The effective hole mass, band gap and mean nearest-neighbour distance below were calculated for 12 crystals of space group Fd-3m with r2SCAN, using VASP. Mean atomic masses are fixed by the formulas and need no calculation.

| crystal | mean atomic mass (u) | hole mass (mₑ) | band gap (eV) | mean nearest-neighbour distance (Å) |
|---|---|---|---|---|
| TaTlO3 | 87 | 0.8 | 0.58 | 2.149 |
| La2Sn2O7 | 57 | 1.0 | 3.52 | 2.149 |
| KTaO3 | 54 | 1.4 | 3.86 | 2.137 |
| TaAgO3 | 67 | 1.1 | 1.36 | 2.110 |
| Hf3N4 | 84 | 0.6 | 1.31 | 2.106 |
| In2Sn2O7 | 53 | 0.9 | 1.06 | 2.089 |
| Ti2Sb2O7 | 41 | 1.5 | 2.20 | 2.031 |
| Ge2Bi2O7 | 61 | 2.7 | 2.86 | 2.010 |
| Y2Ge2O7 | 40 | 1.6 | 4.05 | 1.977 |
| Sc2Si2O7 | 23 | 1.4 | 4.32 | 1.845 |
| V2Si2O7 | 25 | 2.9 | 1.51 | 1.819 |
| Si3N4 | 20 | 0.8 | 4.03 | 1.803 |

Band gap ranges from 0.58 eV for TaTlO3 to 4.32 eV for Sc2Si2O7. The band gap is mostly smaller where the mean atomic mass is higher. Compare KTaO3 with V2Si2O7. With 54 u, KTaO3 has the higher mean atomic mass (against 25 u), yet its band gap of 3.86 eV is larger than the 1.51 eV of V2Si2O7.